## Results for crystals of space group P3m1: mean nearest-neighbour distance, bulk modulus, shear modulus and Poisson's ratio

The table lists 13 crystals of space group P3m1 together with their mean nearest-neighbour distance, bulk modulus, shear modulus and Poisson's ratio. All values were calculated with PBE+D3(BJ) in the unnamed code.

<table>
<tr><th>crystal</th><th>mean nearest-neighbour distance (Å)</th><th>bulk modulus (GPa)</th><th>shear modulus (GPa)</th><th>Poisson's ratio</th></tr>
<tr><td>AgSbI4</td><td>3.05</td><td>29.90</td><td>3</td><td>0.456</td></tr>
<tr><td>Nb2Mo2TeSe7</td><td>2.58</td><td>52.67</td><td>30</td><td>0.261</td></tr>
<tr><td>ZrTeSe</td><td>2.75</td><td>32.48</td><td>24</td><td>0.205</td></tr>
<tr><td>Ta2Mo2TeSe7</td><td>2.58</td><td>52.40</td><td>32</td><td>0.249</td></tr>
<tr><td>Mo4Te3Se4S</td><td>2.56</td><td>53.29</td><td>40</td><td>0.198</td></tr>
<tr><td>Ti2Te3Se</td><td>2.70</td><td>37.81</td><td>13</td><td>0.346</td></tr>
<tr><td>Re2SeS3</td><td>2.41</td><td>50.34</td><td>31</td><td>0.248</td></tr>
<tr><td>Nb2Te3Se</td><td>2.72</td><td>43.26</td><td>15</td><td>0.340</td></tr>
<tr><td>Ga3InS4</td><td>2.39</td><td>32.79</td><td>21</td><td>0.240</td></tr>
<tr><td>TaWSeS3</td><td>2.46</td><td>60.59</td><td>38</td><td>0.239</td></tr>
<tr><td>TiTeSe</td><td>2.61</td><td>38.92</td><td>27</td><td>0.222</td></tr>
<tr><td>HfTeSe</td><td>2.74</td><td>31.92</td><td>24</td><td>0.201</td></tr>
<tr><td>WMoSe3S</td><td>2.49</td><td>58.49</td><td>44</td><td>0.197</td></tr>
</table>

Compare the columns for bulk modulus and shear modulus. Where the bulk modulus is higher, the shear modulus is mostly higher too. Ti2Te3Se and HfTeSe go against this tendency. Ti2Te3Se has the higher bulk modulus of the two (37.81 GPa and 31.92 GPa), but its shear modulus of 13 GPa is lower than that of HfTeSe, which is 24 GPa.

For the shear modulus, a mean of 36 GPa holds for the 4 crystals that contain molybdenum, and a mean of 22 GPa for the others. For the shear modulus, the two ends of the range are WMoSe3S and AgSbI4. WMoSe3S sits at the top with 44 GPa, and AgSbI4 sits at the bottom with 3 GPa.

These results come from calculations alone. They do not show that all of the crystals can be made, and some have only ever existed on paper.